This table holds calculated c-axis thermal expansion coefficient at 300 K and Debye temperature for 10 crystals of two elements. The method was PET-OMAD-S, run in UPET.

| crystal | c-axis thermal expansion coefficient at 300 K (×10⁻⁶/K) | elastic Debye temperature (K) |
|---|---|---|
| GaSb (wurtzite) | 6.83 | 235.82 |
| CuW (P4/nmm) | 13.08 | 308.16 |
| Si3Sn (R3m) | 6.09 | 358.73 |
| BePd2 (I4/mmm) | 13.72 | 385.06 |
| AlCl3 (R-3c) | 13.01 | 422.16 |
| Ti3Ga (P6_3/mmc) | -2.37 | 425.60 |
| NiCu (R-3m) | 13.90 | 428.40 |
| TaC (WC type) | 8.49 | 446.27 |
| AlNi (R-3m) | 8.51 | 467.11 |
| Al5W (P6_322) | 7.87 | 549.95 |

No clear trend links the c-axis thermal expansion coefficient at 300 K to the Debye temperature in these crystals.